All 16 crystals that contain selenium in the table were run with rSCAN in GPAW 26.7.0, and the columns give mean nearest-neighbour distance, band gap and density.

| crystal | mean nearest-neighbour distance (Å) | band gap (eV) | density (g/cm³) |
|---|---|---|---|
| CdHgTeSe (R3m) | 2.72 | 0.000 | 6.70 |
| ZnHgTeSe (R3m) | 2.61 | 0.000 | 6.78 |
| GeSnSe2 (P4/mmm) | 2.92 | 0.000 | 5.85 |
| ZrSe2 (fluorite) | 2.85 | 0.000 | 5.83 |
| CdSe (NiAs type) | 2.85 | 0.508 | 6.85 |
| GaCuSe2 (I-42d) | 2.42 | 0.539 | 5.52 |
| Zn3TeSeS (P3m1) | 2.42 | 0.877 | 5.16 |
| SrAg2Se2 (P-3m1) | 2.82 | 0.962 | 6.16 |
| ZnCdSe2 (P3m1) | 2.50 | 1.203 | 5.45 |
| Ag2Se (Pn-3m) | 2.45 | 1.700 | 5.43 |
| Cu2Se (Pn-3m) | 2.24 | 1.918 | 4.94 |
| Zn2SeS (P3m1) | 2.36 | 2.099 | 4.79 |
| Rb2Se (antifluorite) | 3.48 | 2.128 | 3.18 |
| Zn4SeS3 (P-43m) | 2.35 | 2.412 | 4.49 |
| Na2Se (antifluorite) | 2.94 | 2.570 | 2.65 |
| Li2Se (antifluorite) | 2.60 | 3.444 | 2.86 |

Band gap and mean nearest-neighbour distance show no clear relation here.